**Computed band gap and effective electron mass for crystals that contain selenium**

Listed below are 17 crystals that contain selenium together with their band gap and effective electron mass. These quantities were computed at the PBEsol+D3 level, and GPAW 26.7.0 was used for all calculations. The crystal structures had been relaxed beforehand with r2SCAN+D3(BJ).

\begin{tabular}{lrr}
\hline
crystal & band gap (eV) & electron mass (mₑ) \\
\hline
AlSe (P-6m2) & 1.13 & 0.64 \\
Al4Se3S (P3m1) & 1.11 & 0.57 \\
Al2TeSe (P-6m2) & 0.89 & 0.52 \\
HgPbSe2 (R3m) & 0.69 & 0.37 \\
Hg2SeS (P2\_1/m) & 1.07 & 0.35 \\
Sn3Se5S (Cm) & 0.68 & 0.32 \\
BiSeBr (Pnma) & 1.50 & 0.30 \\
In4SeS3 (P1) & 1.11 & 0.28 \\
Ga4Se3S (P3m1) & 0.89 & 0.16 \\
Ga4Se3S (Cm) & 1.05 & 0.14 \\
BiSbTeSe2 (R3m) & 0.51 & 0.13 \\
Ga7InSe7S (P3m1) & 0.81 & 0.12 \\
Ga4In4Se7S (P3m1) & 0.46 & 0.11 \\
GaSe (P-6m2) & 0.89 & 0.11 \\
ZnSiSe3 (R-3) & 0.75 & 0.09 \\
In4Se3S (P-6m2) & 0.40 & 0.08 \\
InSe (P-6m2) & 0.30 & 0.07 \\
\hline
\end{tabular}

Among the crystals considered, BiSeBr has the largest band gap, at 1.50 eV, while the smallest band gap, 0.30 eV, is obtained for InSe. Crystals with a larger band gap tend to have a larger effective electron mass as well. This tendency does not hold for Ga4Se3S (Cm) and HgPbSe2. Although Ga4Se3S (Cm) has the larger band gap of the two (1.05 eV against 0.69 eV), its effective electron mass, 0.14 mₑ, is smaller than that of HgPbSe2, 0.37 mₑ.

Calculations of this kind do not establish whether all of these crystals can be made, and some of them exist only on paper.